# Results for crystals that contain copper: c/a ratio and shortest interatomic distance

We calculated the c/a ratio and shortest interatomic distance of 7 crystals that contain copper. The calculations used PBE and were run in the unnamed code. The mean atomic mass column is not computed. It is fixed by the chemical formula.

| crystal | c/a | mean atomic mass (u) | shortest distance (Å) |
|---|---|---|---|
| Al2Cu (I4/mcm) | 0.804 | 39.2 | 2.44 |
| CuInS2 (chalcopyrite) | 2.014 | 60.6 | 2.33 |
| Cu2ZnSnSe4 (I-4) | 2.000 | 78.4 | 2.43 |
| CuCrO2 (R-3m) | 5.680 | 36.9 | 1.86 |
| Cu2ZnSnS4 (I-4) | 2.000 | 54.9 | 2.32 |
| GaCuSe2 (chalcopyrite) | 1.986 | 72.8 | 2.43 |
| CuAu (P4/mmm) | 1.254 | 130.3 | 2.73 |

In general, a larger c/a ratio goes with a smaller shortest interatomic distance. CuInS2 and Cu2ZnSnS4 break the tendency. With 2.014, CuInS2 has a larger c/a ratio than Cu2ZnSnS4, which has 2.000. Yet the shortest interatomic distance of CuInS2, 2.33 Å, is larger than that of Cu2ZnSnS4, 2.32 Å. The c/a ratio is largest for CuCrO2 (5.680) and smallest for Al2Cu (0.804).